# Crystals that contain nitrogen, calculated elastic constant C33, volume per atom and Debye temperature

The elastic constant C33, volume per atom and Debye temperature below were calculated for 12 crystals that contain nitrogen with PET-OMat-S, using UPET.

```
crystal            C33 (GPa)  volume per atom (Å³)  elastic Debye temperature (K)
CrMoCN (P-6m2)        814.93                 9.223                          821.5
HfTaNbN3 (P3m1)       324.71                11.185                          391.7
Hf2VN3 (I4/mmm)       475.22                10.967                          504.7
Sc2HfN3 (P-3m1)       422.75                11.561                          678.1
Ti3N (P6_322)         287.50                13.832                          546.7
YScAl2N4 (R3m)        457.36                10.754                          769.9
Y4AlInN6 (P3m1)       134.77                16.654                          363.1
B6PN5 (R3)            794.62                 6.886                         1613.6
ZrNb2CN2 (I4/mmm)     486.72                11.648                          636.2
ZrTa4N5 (P-6m2)       703.80                11.188                          573.1
AlB3P2N2 (P3m1)       444.51                10.081                          866.2
ZrTaN2 (P-3m1)        498.25                11.771                          515.7
```

Crystals with a larger volume per atom mostly have a lower Debye temperature. Against this tendency, the volume per atom of ZrNb2CN2 exceeds that of Hf2VN3 (11.648 Å³ against 10.967 Å³), while its Debye temperature is higher: 636.2 K against 504.7 K. Volume per atom ranges from 6.886 Å³ for B6PN5 to 16.654 Å³ for Y4AlInN6.